This table collects 14 crystals of three elements together with their elastic constant C13, elastic constant C33 and Young's modulus. The values come from calculations with PET-MAD-S 1.6+D3(BJ), run in UPET 0.3.1.

```
crystal   structure  C13 (GPa)  C33 (GPa)  Young's modulus (GPa)
Hg3SeS2        P3m1      40.10       82.8                   33.6
Zr3Si3N8        P-6      59.31      323.0                  102.2
AlInS3          R32      60.32      149.4                  106.9
ScInS2         R-3m      31.85      110.6                   74.0
KLaBr4         R-3m      14.32       24.1                   27.6
GePbC2         P3m1      48.43      285.4                  198.4
Ga5Sb2P3        R3m      33.77      143.5                   99.5
RbYF4          R-3m      32.02       89.2                   72.4
TiSnSe4        P3m1       9.79       37.2                   49.4
GaInAs2       P-4m2      46.75       90.5                   81.8
Al7GaP8         R3m      40.09      167.1                  121.4
KCoO2          R-3m      67.23      292.3                  222.3
HfSiC2       P6_3mc     108.31      290.7                  200.2
MgZnSe2        P3m1      35.19      100.0                   56.7
```

Of all the crystals in the table, KCoO2 has the highest Young's modulus, 222.3 GPa, and KLaBr4 has the lowest, 27.6 GPa. As a general tendency, the Young's modulus is higher where the elastic constant C33 is higher. The trend is not followed by Zr3Si3N8 and GePbC2. The elastic constant C33 of Zr3Si3N8 is higher (323.0 GPa, against 285.4 GPa for GePbC2), while the Young's modulus of Zr3Si3N8, at 102.2 GPa, is lower than the 198.4 GPa of GePbC2. If you take only the 3 crystals that contain selenium, their Young's modulus averages 46.6 GPa, compared with 118.8 GPa for the rest.